# A table of volume per atom, effective electron mass and band gap for crystals that contain silver

Below are 10 crystals that contain silver with their volume per atom, effective electron mass and band gap, calculated with r2SCAN using VASP.

| crystal | volume per atom (Å³) | electron mass (mₑ) | band gap (eV) |
|---|---|---|---|
| Al2AgAuO4 (C2/m) | 11.07 | 0.65 | 1.31 |
| AlAgMo2O8 (P2/c) | 11.36 | 2.45 | 1.95 |
| GaAgO2 (P6_3/mmc) | 12.01 | 0.35 | 1.11 |
| Ba2CuAg3O4 (C2/m) | 18.03 | 1.09 | 1.98 |
| Ag3PS3 (R3c) | 21.14 | 0.47 | 1.49 |
| Ag3Bi2SbS6 (P-3m1) | 21.85 | 0.24 | 0.43 |
| GaAgHg2Se2S2 (Fmm2) | 25.43 | 0.05 | 0.30 |
| K2AgSbS4 (Fddd) | 28.98 | 0.40 | 1.94 |
| Cs2AgAuO2 (C2/m) | 30.39 | 0.94 | 1.64 |
| AlAgTe2 (I-42d) | 30.68 | 0.14 | 1.68 |

By effective electron mass, AlAgMo2O8 comes out on top with 2.45 mₑ and GaAgHg2Se2S2 at the bottom with 0.05 mₑ. There is a clear tendency here. Where the band gap is larger, the effective electron mass is usually larger too. The tendency does not hold for AlAgTe2 and Al2AgAuO4. With 1.68 eV, AlAgTe2 has a larger band gap than Al2AgAuO4 (1.31 eV), while its effective electron mass, 0.14 mₑ, is smaller than that of Al2AgAuO4 (0.65 mₑ). Here is a further case. Cs2AgAuO2 has a band gap of 1.64 eV and an effective electron mass of 0.94 mₑ. K2AgSbS4 has a larger band gap of 1.94 eV, yet its effective electron mass is smaller, at 0.40 mₑ.